### Summary of Young's modulus and elastic constant C11 for crystals that contain oxygen

The following table gives Young's modulus and elastic constant C11 for 12 crystals that contain oxygen. These are calculated values, obtained with UPET 0.3.1 at the PET-OMat-S level.

| crystal | structure | Young's modulus (GPa) | C11 (GPa) |
|---|---|---|---|
| CsMo2BiO8 | P-3m1 | 26.9 | 49.03 |
| MgCu4O5 | I-4m2 | 58.6 | 188.06 |
| Li3BiO4 | I-42m | 75.0 | 76.00 |
| YbMnO2 | R-3m | 121.4 | 207.25 |
| CaRuO3 | cubic perovskite | 130.4 | 251.23 |
| Sr2CrAgO4 | P4/mmm | 135.4 | 247.22 |
| LiCo2O4 | spinel | 146.6 | 179.11 |
| Li2BiSbO6 | P4/m | 148.9 | 170.60 |
| Ba2VNiO6 | P4/mmm | 175.7 | 223.04 |
| CoO | rock salt | 181.3 | 259.19 |
| Ba2VPO6 | P4/mmm | 194.9 | 222.87 |
| GeO2 | Pa-3 | 348.4 | 414.20 |

The elastic constant C11 ranges from 49.03 GPa for CsMo2BiO8 to 414.20 GPa for GeO2. Crystals whose Young's modulus is higher mostly show a higher elastic constant C11 as well. Li2BiSbO6 and YbMnO2 are an exception: the Young's modulus of Li2BiSbO6 is higher (148.9 GPa against 121.4 GPa), but its elastic constant C11 of 170.60 GPa is lower than that of YbMnO2 (207.25 GPa). Splitting the table, the 3 crystals that contain bismuth give a mean elastic constant C11 of 98.54 GPa and the others 243.57 GPa.